**Table of shear modulus, Debye temperature, longitudinal speed of sound and bulk modulus for crystals that contain carbon**

Here I have collected shear modulus, Debye temperature, longitudinal speed of sound and bulk modulus for 12 crystals that contain carbon. All values were calculated with MACE-MPA-0, using MACE.

| crystal | shear modulus (GPa) | elastic Debye temperature (K) | longitudinal speed of sound (km/s) | bulk modulus (GPa) |
|---|---|---|---|---|
| TiTa2SiC4 (P3m1) | 61.1 | 399.0 | 5.722 | 173 |
| ThC (rock salt) | 64.7 | 307.1 | 4.591 | 138 |
| Si2Ge4Sn3C (Cm) | 27.4 | 270.0 | 4.381 | 61 |
| Si3Ge2Sn2C3 (P3m1) | 36.3 | 353.9 | 5.579 | 103 |
| Ti2Cr2CN3 (Cmmm) | 116.0 | 706.6 | 7.958 | 227 |
| Ti5CN4 (C2/m) | 188.2 | 921.8 | 9.862 | 265 |
| Zr2HfMoC2N2 (Pm) | 109.2 | 514.0 | 6.686 | 237 |
| CrC (rock salt) | 124.4 | 724.9 | 8.868 | 350 |
| TaW2CN2 (Amm2) | 162.9 | 491.6 | 6.216 | 394 |
| TaSi3Ge2C2 (Cm) | 45.5 | 368.6 | 5.187 | 110 |
| Hf3Ta3Al2C4 (P3m1) | 118.3 | 437.2 | 5.485 | 189 |
| HfTaNbC3 (P3m1) | 208.6 | 617.4 | 7.242 | 331 |

Ti5CN4 has the highest Debye temperature here, at 921.8 K, and Si2Ge4Sn3C the lowest, at 270.0 K. On the whole, the Debye temperature rises with the longitudinal speed of sound: where the longitudinal speed of sound is higher, the Debye temperature is mostly higher too. For TiTa2SiC4 and Hf3Ta3Al2C4 the order is different: TiTa2SiC4 has the higher longitudinal speed of sound (5.722 km/s versus 5.485 km/s), while its Debye temperature (399.0 K) is lower than that of Hf3Ta3Al2C4 (437.2 K). Averaged over the 4 crystals that contain silicon, the Debye temperature is 347.9 K. For the rest it is 590.1 K. Whether all of these crystals can be made is not something these calculations can tell. Some exist only on paper.